Calculated surface energy, ionisation energy, electron affinity and minimum direct gap for films with (010) faces that contain sulfur

Each row below is one of 7 films with (010) faces that contain sulfur, with its surface energy, ionisation energy, electron affinity and minimum direct gap as calculated by SIESTA 5.4.2 using PBE.

| crystal | crystal structure | film | surface energy (J/m²) | ionisation energy (eV) | electron affinity (eV) | minimum direct gap (eV) |
|---|---|---|---|---|---|---|
| Pb3TeSeS(010) | Imm2 | 12.6 Å | 0.148 | 4.570 | 3.4 | 1.19 |
| GaInS3(010) | Cm | 7.6 Å | 0.176 | 6.015 | 4.4 | 1.58 |
| Ge2TeS(010) | Cm | 4.0 Å | 0.185 | 4.926 | 3.9 | 1.29 |
| Sn2Pb3S5(010) | C2/m | 4.2 Å | 0.199 | 4.690 | 3.1 | 1.69 |
| Ag2S(010) | Cmcm | 7.4 Å | 0.222 | 5.669 | 3.7 | 2.03 |
| Cd4Se3S(010) | Cm | 10.8 Å | 0.282 | 5.872 | 4.3 | 1.59 |
| ZnCd2Se2S(010) | Cm | 8.4 Å | 0.337 | 5.892 | 4.1 | 1.80 |

As a rule of thumb for this set, the larger the minimum direct gap, the higher the surface energy, with some exceptions. An example that goes the other way: the minimum direct gap of GaInS3(010) (1.58 eV) is larger than that of Ge2TeS(010) (1.29 eV), and still GaInS3(010) has a lower surface energy, 0.176 J/m² compared with 0.185 J/m².